Calculated density of states near the Fermi level and work function for films with (311) faces

The density of states near the Fermi level and work function shown for these 8 films with (311) faces come from r2SCAN calculations run in VASP 6.6.1.

```
crystal	crystal structure	film	DOS within 0.2 eV of the Fermi level (states/eV per atom)	work function (eV)
Ag3Pt(311)	–	10 Å, Pt at the surface	0.409	5.43
Ir(311)	fcc	10.4 Å	1.092	5.33
Pd(311)	fcc	3.5 Å	1.949	4.71
Ni3Si(311)	Cu3Au type	7.3 Å	0.886	4.69
Al2Pd(311)	antifluorite	7.1 Å	0.439	4.50
Ta(311)	bcc	6.4 Å	1.174	3.92
ThB6(311)	Pm-3m	3.7 Å	0.377	3.89
Mg(311)	fcc	6.8 Å	0.491	3.56
```

Across these crystals, the work function gives no clear guide to the density of states near the Fermi level. With almost equal work function, 4.71 eV for Pd(311) and 4.69 eV for Ni3Si(311), the two differ clearly in density of states near the Fermi level: 1.949 states/eV per atom against 0.886 states/eV per atom.